## Effective electron mass, formation energy and mean nearest-neighbour distance of crystals that contain oxygen

The table below lists the effective electron mass, formation energy and mean nearest-neighbour distance of 11 crystals that contain oxygen, which I calculated with r2SCAN in VASP 6.6.1.

```
crystal     structure  electron mass (mₑ)  formation energy (eV/atom)  mean nearest-neighbour distance (Å)
Si3GeO8            C2                 0.6                     -2.7243                               1.6258
K2PO3F           Pnma                 0.5                     -2.6436                               1.8548
ZrSiGe2O6      P4/mmm                 0.2                     -1.9593                               1.9955
Ba2TiPbO6        P4mm                 0.4                     -2.6743                               2.1552
Ca2ZrHfO6         R3m                 0.6                     -3.5582                               2.0906
Mg2Sb2O7         C2/m                 0.4                     -2.0385                               1.9138
Y2CuAgO4        P-6m2                 0.8                     -2.5890                               2.0222
LuAlO3            R32                 0.4                     -3.4456                               1.9940
AlInCdO4          R3m                 0.3                     -2.1521                               1.9959
LaGeNO2    I2_12_12_1                 0.3                     -2.0583                               2.0461
SnSiO3            R3m                 0.3                     -1.8891                               1.8748
```

Crystals with a larger effective electron mass mostly had a lower formation energy. Y2CuAgO4 and LuAlO3 did not fit this. The effective electron mass of Y2CuAgO4 was larger (0.8 mₑ against 0.4 mₑ), but its formation energy was higher, -2.5890 eV/atom against -3.4456 eV/atom.

Another exception was Mg2Sb2O7. Its effective electron mass of 0.4 mₑ was larger than the 0.3 mₑ of AlInCdO4, but its formation energy, -2.0385 eV/atom, was higher than the -2.1521 eV/atom of AlInCdO4. The formation energy ranged from -3.5582 eV/atom for Ca2ZrHfO6 up to -1.8891 eV/atom for SnSiO3.